# Crystals of space group Pm-3m that contain nitrogen: calculated density and mean nearest-neighbour distance

The table lists the density and mean nearest-neighbour distance of 15 crystals of space group Pm-3m that contain nitrogen, calculated with HSE06 in the unnamed code. Mean atomic masses are taken from the formulas, while all other values are calculated.

| crystal | density (g/cm³) | mean atomic mass (u) | mean nearest-neighbour distance (Å) |
|---|---|---|---|
| ZrNb3N4 | 8.17 | 53.2 | 2.212 |
| Zr3HfCN3 | 8.73 | 63.3 | 2.292 |
| Co3InN | 9.16 | 61.1 | 2.064 |
| Zr3NbN4 | 7.62 | 52.8 | 2.258 |
| Ga4PN3 | 6.44 | 44.0 | 2.247 |
| Ga4P3N | 5.32 | 48.2 | 2.469 |
| Hf3InN4 | 12.30 | 88.3 | 2.284 |
| HfIn3N4 | 9.49 | 72.4 | 2.331 |
| Y3MgN | 4.36 | 61.0 | 2.642 |
| HfNb3CN3 | 9.73 | 63.9 | 2.217 |
| Y3ZnN | 5.28 | 69.2 | 2.584 |
| HfTi3CN3 | 7.72 | 47.0 | 2.162 |
| Y3CuN | 5.34 | 68.9 | 2.570 |
| Y3CdN | 5.81 | 78.6 | 2.612 |
| HfTa3CN3 | 14.80 | 96.9 | 2.215 |

In this table, the mean nearest-neighbour distance tends to fall as the density rises. Hf3InN4 has a higher density than HfTi3CN3 (12.30 g/cm³ against 7.72 g/cm³), yet its mean nearest-neighbour distance is larger: 2.284 Å against 2.162 Å. The largest mean nearest-neighbour distance in the table belongs to Y3MgN (2.642 Å), the smallest to Co3InN (2.064 Å).